### Computed formation energy, bulk modulus, density and lattice parameter a across crystals of the Cu3Au type

Here you will find 11 crystals of the Cu3Au type together with their formation energy, bulk modulus, density and lattice parameter a. Every value comes from an r2SCAN calculation run in VASP 6.6.1.

\begin{tabular}{lrrrr}
\hline
crystal & formation energy (eV/atom) & bulk modulus (GPa) & density (g/cm³) & a (Å) \\
\hline
Rb3Sr & 0.13 & 4.0 & 1.7 & 6.91 \\
La3Al & -0.22 & 38.8 & 5.9 & 4.99 \\
LaGe3 & -0.39 & 72.3 & 6.8 & 4.44 \\
AcLa3 & 0.01 & 22.3 & 6.8 & 5.39 \\
Zr3Ga & -0.36 & 104.6 & 7.0 & 4.34 \\
Ag3Pt & -0.02 & 137.0 & 12.9 & 4.05 \\
VAu3 & 0.00 & 135.2 & 15.5 & 4.09 \\
MnAu3 & -0.18 & 138.3 & 15.6 & 4.10 \\
TiPt3 & -0.92 & 259.8 & 17.4 & 3.92 \\
FePt3 & -0.29 & 247.1 & 18.1 & 3.89 \\
NbIr3 & -0.69 & 340.4 & 18.7 & 3.90 \\
\hline
\end{tabular}

On the whole, bulk modulus and density rise together here: a higher bulk modulus usually comes with a higher density. The trend does not hold for La3Al and AcLa3. La3Al has a higher bulk modulus than AcLa3 (38.8 GPa and 22.3 GPa). Its density of 5.9 g/cm³ is still lower than the 6.8 g/cm³ of AcLa3. Grouping the rows helps here: the crystals that contain lanthanum, 3 in all, have a mean bulk modulus of 44.5 GPa, and the others have a mean of 170.8 GPa. At the upper end of the bulk modulus range is NbIr3, with 340.4 GPa. At the lower end is Rb3Sr, with 4.0 GPa.